Results for films that contain tellurium: work function, mean nearest-neighbour distance and surface energy

Listed below are 8 films that contain tellurium with their work function, mean nearest-neighbour distance and surface energy. All values were calculated with PBEsol in the unnamed code.

<table>
<tr><th>crystal</th><th>crystal structure</th><th>film</th><th>work function (eV)</th><th>mean nearest-neighbour distance (Å)</th><th>surface energy (J/m²)</th></tr>
<tr><td>SnTeSe(11-20)</td><td>P3m1</td><td>10.3 Å</td><td>4.830</td><td>2.74</td><td>0.4</td></tr>
<tr><td>Sn3Te2S(10-10)</td><td>P-3m1</td><td>11.2 Å</td><td>4.353</td><td>2.89</td><td>0.4</td></tr>
<tr><td>ZrInAgTe3(010)</td><td>P2_1/m</td><td>6.1 Å</td><td>4.727</td><td>2.80</td><td>0.5</td></tr>
<tr><td>PdTe2(111)</td><td>Pa-3</td><td>7.6 Å</td><td>4.857</td><td>2.64</td><td>0.6</td></tr>
<tr><td>Cd4TeS3(11-20)</td><td>R-3m</td><td>9.7 Å</td><td>4.864</td><td>2.65</td><td>0.6</td></tr>
<tr><td>ScTe(11-20)</td><td>NiAs type</td><td>10.1 Å</td><td>3.388</td><td>2.83</td><td>0.8</td></tr>
<tr><td>ThSbTe(100)</td><td>P4/nmm</td><td>10.9 Å</td><td>3.824</td><td>3.15</td><td>0.9</td></tr>
<tr><td>Pt2TeSe2S(010)</td><td>Cm</td><td>7.6 Å</td><td>5.064</td><td>2.41</td><td>1.0</td></tr>
</table>

A tendency can be seen for the mean nearest-neighbour distance to be smaller where the work function is larger. Against this tendency, Sn3Te2S(10-10) has a larger work function than ScTe(11-20) (4.353 eV against 3.388 eV) and still a larger mean nearest-neighbour distance (2.89 Å against 2.83 Å). Of all crystals listed, Pt2TeSe2S(010) has the largest work function, at 5.064 eV, and ScTe(11-20) the smallest, at 3.388 eV.